Each row of the table is one of 14 crystals of space group P4/mmm, and the columns give the Debye temperature and maximum zone-centre phonon frequency without LO shift. These values were obtained by calculation with SevenNet-0 in SevenNet.

\begin{tabular}{lrr}
\hline
crystal & elastic Debye temperature (K) & max. phonon at Γ, no LO shift (cm⁻¹) \\
\hline
K2NbSbO6 & 653 & 759.42 \\
W3MoO12 & 587 & 952.75 \\
LaLuAl2O6 & 582 & 853.20 \\
LaAl2BiO6 & 564 & 680.41 \\
ZrInCN & 522 & 512.01 \\
KLaSn2O6 & 479 & 715.56 \\
BaNaTa2O6 & 472 & 659.43 \\
NbMoSi4 & 435 & 329.65 \\
CrNi2Mo & 424 & 287.75 \\
MnAl2Ru & 414 & 267.02 \\
Co6WMo & 402 & 261.64 \\
Cd2Fe6CN & 402 & 549.63 \\
Ni2W3 & 225 & 238.54 \\
Mg6GaSn & 186 & 218.72 \\
\hline
\end{tabular}

In this table, maximum zone-centre phonon frequency without LO shift and Debye temperature tend to move in the same direction, with a higher maximum zone-centre phonon frequency without LO shift in most cases pairing with a higher Debye temperature. Cd2Fe6CN and CrNi2Mo run against this tendency. Cd2Fe6CN has the higher maximum zone-centre phonon frequency without LO shift of the two (549.63 cm⁻¹ and 287.75 cm⁻¹), while its Debye temperature is lower (402 K and 424 K).